Calculations with LDA+U in GPAW 26.7.0 gave the density of states near the Fermi level, degree of spin polarisation near the Fermi level and maximum atomic spin moment of the 8 crystals of three elements listed here. The crystal structures had been relaxed with PBEsol before these calculations.

| crystal | structure | DOS within 0.2 eV of the Fermi level (states/eV per atom) | degree of spin polarisation (%) | max. spin moment of an atom (μB) |
|---|---|---|---|---|
| VTeF2 | P4/mmm | 0.34 | 1.9 | 1.86 |
| MnInF4 | P-43m | 0.31 | 45.2 | 4.42 |
| SrCoO3 | cubic perovskite | 0.55 | 61.9 | 2.35 |
| V2TeO2 | I4_1md | 0.36 | 70.9 | 1.88 |
| InRuF4 | P-43m | 0.98 | 84.6 | 2.98 |
| TiVO4 | I-4m2 | 0.54 | 100.0 | 1.09 |
| CrInF4 | P-43m | 0.95 | 100.0 | 2.98 |
| MgFeO3 | R-3 | 0.31 | 100.0 | 3.59 |

In these results, density of states near the Fermi level and maximum atomic spin moment did not appear to be related in any clear way. The calculated maximum atomic spin moment was largest for MnInF4 (4.42 μB) and smallest for TiVO4 (1.09 μB).